# Table of volume per atom, density, density of states near the Fermi level and Drude plasma energy for elemental crystals

The values below are volume per atom, density, density of states near the Fermi level and Drude plasma energy of 6 elemental crystals, computed with PBE+D3 as implemented in VASP.

```
crystal,structure,volume per atom (Å³),density (g/cm³),DOS within 0.2 eV of the Fermi level (states/eV per atom),Drude plasma energy (eV)
Mg,hcp,22.0,1.832,0.4,7.70
Cd,hcp,21.7,8.584,0.2,7.87
Au,fcc,17.2,19.020,0.3,8.94
Ag,hcp,16.9,10.597,0.3,9.10
Zn,hcp,14.2,7.624,0.2,9.26
Cu,fcc,11.3,9.302,0.3,9.15
```

The Drude plasma energy ranges from 7.70 eV for Mg to 9.26 eV for Zn. Crystals with a larger volume per atom mostly have a lower Drude plasma energy, though not without exception. The tendency does not hold for Zn and Cu. With 14.2 Å³ against 11.3 Å³, Zn leads in volume per atom, while its Drude plasma energy of 9.26 eV is higher than the 9.15 eV of Cu.